This table collects calculated band gaps for 17 crystals of space group C2 that contain oxygen, obtained with LDA as implemented in Quantum ESPRESSO. Before these calculations, all structures had been relaxed with PBE. The column of mean atomic mass derives from the chemical formula rather than from the calculations.

| crystal | mean atomic mass (u) | band gap (eV) |
|---|---|---|
| SiCO4 | 17.3 | 6.062 |
| YScSi2O7 | 27.5 | 4.504 |
| Si2GeO6 | 25.0 | 4.401 |
| GeCO4 | 24.8 | 3.740 |
| MgSc6HfO12 | 33.2 | 3.730 |
| LaYNb2O8 | 45.1 | 3.695 |
| ScInSi2O7 | 29.8 | 3.315 |
| SrZrAl6O12 | 26.6 | 3.118 |
| Li4TaSbO6 | 35.5 | 3.053 |
| Si4GeSn2CO16 | 28.8 | 2.998 |
| Si2SnCO8 | 26.2 | 2.787 |
| MgSc4HfIn2O12 | 40.2 | 2.563 |
| Li4NbSbO6 | 28.2 | 2.412 |
| MgSc3HfIn3O12 | 43.7 | 2.359 |
| SnCO4 | 32.5 | 2.053 |
| MgScHfIn5O12 | 50.7 | 1.461 |
| MgHfIn6O12 | 54.2 | 0.985 |

In general, a larger band gap goes with a lower mean atomic mass in this table, though not in every case. This does not hold for LaYNb2O8 and Li4NbSbO6. The band gap of LaYNb2O8 is larger (3.695 eV against 2.412 eV), while its mean atomic mass is higher (45.1 u against 28.2 u). The band gap ranges from 0.985 eV for MgHfIn6O12 to 6.062 eV for SiCO4. For GeCO4 and LaYNb2O8, the band gap is nearly identical (3.740 eV, 3.695 eV), while the mean atomic mass is 24.8 u and 45.1 u respectively.